Calculated with PBE in GPAW 26.7.0, the gap between filled and empty levels, outward shift of the neighbours and maximum shift of a host atom of 9 point defects in crystals that contain sulfur are collected in the table below.

| crystal | crystal structure | defect | gap between filled and empty levels (eV) | mean outward shift of neighbours (Å) | max. shift of a host atom (Å) |
|---|---|---|---|---|---|
| BaS2 | C2/c | Ba vacancy, cell of 23 atoms | 0.00 | 0.05 | 0.2 |
| WS2 | – | S vacancy, sheet, cell of 35 atoms | 1.29 | −0.02 | 0.1 |
| GaInS3 | R32 | In vacancy, cell of 29 atoms | 0.00 | 0.09 | 1.7 |
| Au2S | Pn-3m | Au-on-S antisite, cell of 24 atoms | 0.00 | 0.25 | 0.3 |
| GaInCu2S4 | I-4 | In-on-Cu antisite (site 2 of 2), cell of 32 atoms | 0.00 | 0.26 | 0.3 |
| Ga2SeS | – | Se-on-S antisite, sheet, cell of 36 atoms | 2.05 | 0.03 | 0.0 |
| SnPbSeS | R3m | Se-on-Sn antisite, cell of 28 atoms | 0.21 | 0.08 | 0.1 |
| Zn3Cd3TeS5 | P3m1 | Zn-on-Cd antisite (site 3 of 3), cell of 36 atoms | 0.15 | −0.15 | 0.2 |
| K2Pt4Se3S3 | Cm | Se vacancy (site 1 of 2), cell of 23 atoms | 0.27 | −0.11 | 0.4 |

At the top of the outward shift of the neighbours range sits the In-on-Cu antisite in GaInCu2S4 with 0.26 Å. At the bottom is the Zn-on-Cd antisite in Zn3Cd3TeS5 with −0.15 Å. Where gap between filled and empty levels is larger, outward shift of the neighbours is usually smaller. One exception: the Se-on-S antisite in Ga2SeS has the larger gap between filled and empty levels (2.05 eV against 0.15 eV for the Zn-on-Cd antisite in Zn3Cd3TeS5), yet its outward shift of the neighbours (0.03 Å) is larger than that of the Zn-on-Cd antisite in Zn3Cd3TeS5 (−0.15 Å).